### Table of Fermi velocity and density for crystals of four elements

For 8 crystals of four elements, the Fermi velocity and density below were calculated with PBEsol in SIESTA.

```
crystal   structure  mean Fermi velocity (×10⁵ m/s)  density (g/cm³)
SiSnPbC        P3m1                           7.929            6.909
CoPtSeO         R3m                           2.504           10.617
ScAlCdAu      F-43m                           7.174            8.660
HfTiCN          R3m                           6.760            9.691
ScAlCdAg      F-43m                           6.452            6.599
YNbCS           R3m                           3.462            6.064
InSbAsP        Pmm2                           7.253            6.255
InCuSO          R3m                           3.354            6.475
```

The Fermi velocity does not follow the density in any clear way here. ScAlCdAg (6.599 g/cm³) and InCuSO (6.475 g/cm³) nearly match in density. In Fermi velocity they differ clearly, 6.452 ×10⁵ m/s against 3.354 ×10⁵ m/s. The density ranges from 6.064 g/cm³ for YNbCS to 10.617 g/cm³ for CoPtSeO.